The table lists the electron–phonon coupling constant, basal-plane phonon-limited resistivity at 300 K and bulk modulus of 13 crystals of space group P-6m2 that contain nitrogen, calculated with PBEsol in the unnamed plane-wave code.

| crystal | electron–phonon coupling λ | basal-plane phonon-limited resistivity at 300 K (μΩ cm) | bulk modulus (GPa) |
|---|---|---|---|
| HfTiN2 | 0.34 | 27 | 279.3 |
| ZrNb3N4 | 0.19 | 17 | 319.8 |
| HfNb3N4 | 0.21 | 18 | 323.5 |
| TaW2CN2 | 0.37 | 16 | 393.8 |
| Nb2WCN2 | 0.24 | 26 | 338.9 |
| TiMo3N4 | 0.70 | 27 | 353.7 |
| HfMo3N4 | 1.21 | 44 | 336.4 |
| ZrTaNb2N4 | 0.20 | 19 | 324.7 |
| TaNbCN | 0.45 | 20 | 320.2 |
| ZrMo3N4 | 0.90 | 35 | 338.1 |
| TaWCN | 0.17 | 18 | 369.2 |
| HfNb2VN4 | 0.21 | 21 | 318.0 |
| Nb2MoCN2 | 0.26 | 22 | 333.3 |

The highest bulk modulus in the table belongs to TaW2CN2, at 393.8 GPa, and the lowest to HfTiN2, at 279.3 GPa. The bulk modulus and the electron–phonon coupling constant vary here without an evident connection.